Niobium-doped crystals with their calculated distance to the site's neighbours, change in volume per atom and substitution energy

The distance to the site's neighbours, change in volume per atom and substitution energy of 10 niobium-doped crystals are collected here. Each value is the result of a calculation with PBE+D3(BJ) in GPAW 26.7.0.

```
crystal,crystal structure,defect,mean distance to neighbours (Å),change in volume (%),substitution energy (eV)
TaMoS4,P-6m2,"Nb-doped, −1.2% biaxial strain in the (0001) plane, cell of 24 atoms",2.436,-0.20,-0.451
VMoS4,P-6m2,"Nb-doped, cell of 24 atoms",2.424,1.71,-0.399
WTeSe,P3m1,"Nb-doped, cell of 36 atoms",2.587,0.25,-1.190
WSeS,P-6m2,"Nb-doped, cell of 24 atoms",2.450,0.38,-1.006
WMoSeS3,P3m1,"Nb-doped, cell of 36 atoms",2.494,0.38,-0.660
WSe2,P6_3/mmc,"Nb-doped, cell of 24 atoms",2.562,0.22,-0.835
TaMoSe2S2,P3m1,"Nb-doped, cell of 24 atoms",2.512,0.93,-0.095
TaWS4,P-6m2,"Nb-doped, cell of 24 atoms",2.453,-0.14,-0.017
Mo2SeS3,P-6m2,"Nb-doped, cell of 36 atoms",2.490,0.23,-0.423
HfSeS,P2/m,"Nb-doped, −3% biaxial strain in the (100) plane, cell of 24 atoms",2.515,-0.45,1.840
```

No clear trend links the changes in volume per atom to the substitution energies in these data.

All defects here are neutral, and their energies refer to exchange of atoms with the pure elements.